None of the numbers in this table were measured. They are the maximum gap near the Fermi level and defect formation energy of 7 oxygen vacancies in crystals that contain oxygen, computed with PBEsol in VASP.

| crystal | crystal structure | defect | max. gap near the Fermi level (eV) | defect formation energy (eV) |
|---|---|---|---|---|
| InGaZnO4 | R3m | O vacancy (next to 3 In and 1 Zn), cell of 27 atoms | 1.0 | 4.187 |
| MgIr2O4 | spinel | O vacancy, cell of 27 atoms | 0.5 | 2.704 |
| LaAlO3 | Imma | O vacancy (site 1 of 2), cell of 39 atoms | 2.2 | 6.377 |
| YInO3 | R32 | O vacancy (site 2 of 2), cell of 29 atoms | 1.2 | 4.344 |
| Ba3Zr2O7 | I4/mmm | O vacancy (site 2 of 3), cell of 23 atoms | 2.5 | 6.423 |
| Ga4GeO8 | C2/m | O vacancy (next to 1 Ga and 2 Ge), cell of 25 atoms | 2.4 | 4.337 |
| PbTiO3 | P2_1/m | O vacancy (2-fold site), cell of 29 atoms | 1.5 | 4.556 |

The defect formation energy and the maximum gap near the Fermi level are broadly linked, in that crystals with a higher defect formation energy mostly show a larger maximum gap near the Fermi level. Compare the O vacancy in PbTiO3 and the O vacancy in Ga4GeO8: the defect formation energy is higher for the O vacancy in PbTiO3 (4.556 eV, against 4.337 eV), while the maximum gap near the Fermi level is smaller (1.5 eV, against 2.4 eV). These defects carry no charge, and their energies are calculated for atoms exchanged with the pure elements.